A table of Fermi velocity and volume per atom for crystals that contain bismuth

The table below lists Fermi velocity and volume per atom for 6 crystals that contain bismuth. All values were calculated with PBE+D3(BJ) in VASP.

| crystal | structure | mean Fermi velocity (×10⁵ m/s) | volume per atom (Å³) |
|---|---|---|---|
| Be2BiBr | P3m1 | 3.1 | 22.74 |
| BiI | zinc blende | 3.5 | 51.35 |
| CuBiNF | P3m1 | 4.1 | 15.41 |
| CdHgBiF | P-6m2 | 6.1 | 29.12 |
| BiI | CsCl type | 8.1 | 31.46 |
| BiSe | rock salt | 9.8 | 28.05 |

BiI (zinc blende) shows the largest volume per atom in the table, at 51.35 Å³, while CuBiNF shows the smallest, at 15.41 Å³. Across these crystals, the Fermi velocity gives little guide to the volume per atom.